Density of states near the Fermi level and change in volume per atom for a set of point defects in crystals that contain platinum

The table lists the density of states near the Fermi level and change in volume per atom of 17 point defects in crystals that contain platinum. All values were calculated with rev-vdW-DF2 in CP2K 2026.2.

| crystal | crystal structure | defect | DOS within 0.4 eV of the Fermi level (states/eV per atom) | change in volume (%) |
|---|---|---|---|---|
| PtSb2 | Pa-3 | 6.25% Pb | 0.286 | 0.898 |
| PtSeS | P-3m1 | In-doped, cell of 24 atoms | 0.240 | 0.063 |
| Pt3Pb | Cu3Au type | Sb-doped, cell of 32 atoms | 0.427 | −0.324 |
| PtSi | Pnma | 25% Zr | 0.483 | 7.280 |
| LaInPtSi2 | Pmm2 | 12.5% Ge | 0.337 | 0.982 |
| Al3Ni2Pt | Cmmm | 16.7% Ga | 0.396 | 0.457 |
| PtMoTe4 | P-6m2 | Nb-doped, cell of 24 atoms | 0.460 | 0.136 |
| PtTeS | P-3m1 | Bi-doped, cell of 24 atoms | 0.452 | 0.787 |
| PtTeSe | C2/m | 25% In | 0.356 | 3.152 |
| TiPtTe2Se2 | Pm | P-doped, cell of 24 atoms | 0.294 | −3.116 |
| Al2PtRu | Heusler | 25% Ga | 0.390 | 1.005 |
| ZrTiPt2Te8 | P2/m | 6.25% Bi | 0.476 | 0.442 |
| PdPtTe2 | R3m | 25% As | 0.529 | −4.662 |
| Pt3Se5S | P3m1 | 20% Sb | 0.311 | 1.213 |
| Pt2WMo | Pmm2 | 25% Au | 0.668 | 1.474 |
| SrPt3P | P4/nmm | Ba-doped, cell of 30 atoms | 0.392 | 1.425 |
| Pt3Se4S2 | P3m1 | Sb-doped, cell of 36 atoms | 0.229 | 0.676 |

Knowing the density of states near the Fermi level of a crystal here says little about its change in volume per atom.